Table of surface energy and mean nearest-neighbour distance for films with (11-20) faces

Listed here are 10 films with (11-20) faces with their surface energy and mean nearest-neighbour distance. These are calculated values, obtained with SevenNet-l3i5 in SevenNet, not measurements.

| crystal | crystal structure | film | surface energy (J/m²) | mean nearest-neighbour distance (Å) |
|---|---|---|---|---|
| NbSiC2(11-20) | R3m | 8.0 Å | 1.65 | 1.919 |
| VMnN2(11-20) | R-3m | 4.3 Å | 1.63 | 1.921 |
| Ti2O(11-20) | CdI2 type | 6.0 Å | 1.33 | 2.022 |
| HfWC(11-20) | P3m1 | 4.7 Å | 3.01 | 2.115 |
| Al3Ni(11-20) | R-3m | 5.7 Å | 1.22 | 2.469 |
| ZnHgSe2(11-20) | P3m1 | 8.3 Å | 0.14 | 2.501 |
| Ga2SbAs(11-20) | R3m | 8.5 Å | 0.44 | 2.508 |
| PbClF(11-20) | P6_3/mmc | 6.4 Å | 0.28 | 2.514 |
| LiGaTe2(11-20) | R3m | 11.0 Å | 0.14 | 2.600 |
| MgAl2(11-20) | P-3m1 | 7.4 Å | 0.66 | 2.812 |

Broadly, the mean nearest-neighbour distance moves against the surface energy: a higher surface energy mostly goes with a smaller mean nearest-neighbour distance. Compare MgAl2(11-20) with ZnHgSe2(11-20): the surface energy of MgAl2(11-20) is higher (0.66 J/m² against 0.14 J/m²), while its mean nearest-neighbour distance is larger (2.812 Å against 2.501 Å). This runs against the tendency.